**Crystals with the rock-salt structure: minimum direct gaps**

This table covers minimum direct gaps for 15 crystals with the rock-salt structure. The numbers come from calculations. They were run in Elk with PBE+SOC. A separate method was used for the structures. They were relaxed with PBEsol first. One column is not computed: the mean atomic mass. It is taken from the formula.

| crystal | mean atomic mass (u) | minimum direct gap (eV) |
|---|---|---|
| PbTe | 167 | 0.17 |
| AlN | 20 | 5.67 |
| RbCl | 60 | 5.01 |
| MgS | 28 | 3.80 |
| SnSe | 99 | 0.20 |
| SrS | 60 | 2.86 |
| SrTe | 108 | 2.17 |
| AgCl | 72 | 3.14 |
| KCl | 37 | 5.23 |
| CuCl | 49 | 1.77 |
| MgO | 20 | 4.74 |
| SnTe | 123 | 0.23 |
| RbH | 43 | 2.90 |
| RbI | 106 | 3.63 |
| SrO | 52 | 3.35 |

A higher mean atomic mass mostly goes with a smaller minimum direct gap. The link is not strict. An exception is RbI compared with CuCl. Its mean atomic mass is higher: 106 u versus 49 u. Its minimum direct gap is larger: 3.63 eV versus 1.77 eV. A further exception follows. For RbCl, the mean atomic mass is 60 u. For RbH, it is 43 u. So RbCl has the higher mean atomic mass. But the minimum direct gap of RbCl is larger, at 5.01 eV against 2.90 eV for RbH. Among these crystals, AlN has the largest minimum direct gap. PbTe has the smallest one. Split the table into two groups. The 3 crystals that contain tellurium have a mean minimum direct gap of 0.86 eV. The rest average 3.52 eV.